## Electron affinity, ionisation energy, minimum direct gap and surface energy of films that contain nitrogen

We tabulate the electron affinity, ionisation energy, minimum direct gap and surface energy for 12 films that contain nitrogen. Every entry was calculated. The method is r2SCAN+D3(BJ), and the program is the unnamed code.

| crystal | crystal structure | film | electron affinity (eV) | ionisation energy (eV) | minimum direct gap (eV) | surface energy (J/m²) |
|---|---|---|---|---|---|---|
| Sr2N(11-20) | R-3m | 7.6 Å | 1.95 | 2.12 | 0.180 | 0.71 |
| Mg3N2(11-20) | R-3c | 5.4 Å | 2.35 | 2.86 | 0.516 | 1.91 |
| Sc4AlGaN6(010) | C2/m | 13.8 Å | 2.45 | 3.40 | 0.945 | 3.18 |
| NaScZn4N4(100) | P2/m | 17.3 Å | 2.55 | 3.75 | 1.199 | 1.08 |
| ScN(001) | rock salt | 4.5 Å | 2.58 | 3.44 | 0.858 | 1.64 |
| Lu3InN4(010) | C2/m | 8.3 Å | 2.92 | 3.50 | 0.595 | 2.84 |
| MgZn2N2(10-11) | P-3m1 | 12.8 Å | 3.19 | 3.87 | 0.681 | 1.43 |
| ScAl2InN4(11-20) | P3m1 | 5.0 Å | 3.36 | 4.86 | 1.550 | 1.96 |
| MgGeN2(11-20) | P3m1 | 6.5 Å | 3.73 | 5.21 | 1.470 | 1.48 |
| ZnSiN2(11-20) | P3m1 | 7.7 Å | 3.84 | 5.27 | 1.433 | 1.49 |
| Si3N4(0001) | P6_3/m | 4.4 Å | 4.30 | 5.99 | 1.815 | 3.39 |
| In5AsP3N(010) | Imm2 | 4.1 Å | 4.37 | 5.10 | 0.733 | 0.69 |

The ionisation energy mostly grows with the electron affinity. A few crystals may break this pattern. Compare In5AsP3N(010) with ZnSiN2(11-20). The electron affinity is larger for In5AsP3N(010), at 4.37 eV against 3.84 eV. The ionisation energy of In5AsP3N(010), 5.10 eV, is nevertheless lower than that of ZnSiN2(11-20), 5.27 eV.